For 19 films with (100) faces, the minimum direct gap, surface energy, electron affinity and ionisation energy were calculated with PBEsol, using Quantum ESPRESSO 7.5, and are collected in the table below.

```
crystal         crystal structure    film  minimum direct gap (eV)  surface energy (J/m²)  electron affinity (eV)  ionisation energy (eV)
MgZnCdO3(100)                Imm2   5.0 Å                     1.15                   1.10                   4.271                    5.42
LaBC(100)                    I4mm   8.0 Å                     0.38                   0.53                   1.578                    1.96
HgTe(100)             zinc blende   6.9 Å                     0.73                   0.20                   4.153                    4.88
Pb4TeSe2S(100)             I4/mmm   9.2 Å                     0.34                   0.27                   3.872                    4.21
CdPbS2(100)                Pmn2_1   7.7 Å                     1.59                   0.34                   3.695                    5.28
In5As4P(100)                I-4m2   4.3 Å                     1.47                   0.48                   3.653                    5.12
Sn4PbSe5(100)              I4/mmm   4.2 Å                     1.37                   0.25                   3.596                    4.75
BaTa2O6(100)                 Pbam  12.2 Å                     3.42                   0.82                   3.180                    5.89
Pb3TeSeS(100)                I4mm   8.7 Å                     0.83                   0.25                   3.955                    4.65
GaIn2As3(100)                Imm2   8.4 Å                     0.93                   0.56                   3.989                    4.92
CsPbBr3(100)               I4/mcm  12.2 Å                     2.20                   0.14                   3.640                    5.84
TiO2(100)                  rutile   6.9 Å                     2.14                   0.92                   5.667                    7.81
Zn4CdSe4S(100)               Imm2   6.0 Å                     1.88                   0.45                   3.840                    5.72
ZrTiO4(100)                  Pmma   3.9 Å                     3.18                   0.70                   4.248                    7.13
LiCuBr2(100)               Pmn2_1   8.0 Å                     2.08                   0.15                   3.092                    5.17
HfO2(100)                P4_2/nmc  16.0 Å                     3.77                   1.43                   1.793                    5.53
Mg2Ge3O8(100)                C2/m  14.6 Å                     3.50                   0.85                   2.279                    5.50
GeO2(100)                    Pbcn   8.7 Å                     1.94                   1.59                   6.611                    8.40
BaZnAsF(100)               P4/nmm   6.3 Å                     0.90                   0.68                   2.884                    3.50
```

No crystal in the table has a minimum direct gap above that of HfO2(100), which is 3.77 eV, and none has one below that of Pb4TeSe2S(100), which is 0.34 eV. The minimum direct gap mostly follows the ionisation energy: crystals with a higher ionisation energy generally show a larger minimum direct gap. Not every pair follows the tendency. GeO2(100) has the higher ionisation energy (8.40 eV, compared with 5.53 eV for HfO2(100)), yet its minimum direct gap is smaller (1.94 eV, compared with 3.77 eV). MgZnCdO3(100) and Mg2Ge3O8(100) almost share an ionisation energy (5.42 eV, 5.50 eV), while their minimum direct gap values, 1.15 eV and 3.50 eV, lie clearly apart. A mean minimum direct gap of 2.73 eV is found for the 7 crystals that contain oxygen, against 1.23 eV for the remaining ones.